### Computed volume per atom, density and minimum optical phonon frequency of selected crystals that contain nitrogen

Using PET-MAD-S 1.6 in UPET, I worked out the volume per atom, density and minimum optical phonon frequency for 10 crystals that contain nitrogen, and these calculated values make up the table below. The mean atomic mass is fixed by the formula, so it is not one of the calculated results.

```
crystal             volume per atom (Å³)  density (g/cm³)  min. optical phonon at Γ (cm⁻¹)  mean atomic mass (u)
Hf3Si4N7 (Immm)                     9.81            9.015                          −581.92                 53.28
K6Br3N (Fm-3m)                     38.44            2.109                           −60.75                 48.83
Al5GaN6 (Amm2)                      9.99            3.998                            23.33                 24.06
Ti4AlN3 (P6_3/mmc)                 11.29            4.787                            70.26                 32.56
W2MoN3 (R3)                        11.85           11.813                            80.21                 84.28
ZrTi2Ta2N5 (R3m)                   10.54            9.751                            92.88                 61.89
LuSbN2F2 (P-4m2)                   12.72            7.891                            93.31                 60.46
YAlInN3 (P3m1)                     11.76            6.421                           116.61                 45.45
TaCr3CN3 (P3m1)                     8.91            9.110                           138.00                 48.87
GaAl3N4 (Pmm2)                     10.68            4.019                           188.80                 25.84
```

Knowing the minimum optical phonon frequency of a crystal in this table does not say much about its density. GaAl3N4 comes out with the highest minimum optical phonon frequency in the table, 188.80 cm⁻¹, whilst Hf3Si4N7 has the lowest minimum optical phonon frequency, −581.92 cm⁻¹.

Where the table gives a negative phonon frequency, this is to be understood as an imaginary one, and it implies that the crystal is not stable in the structure shown.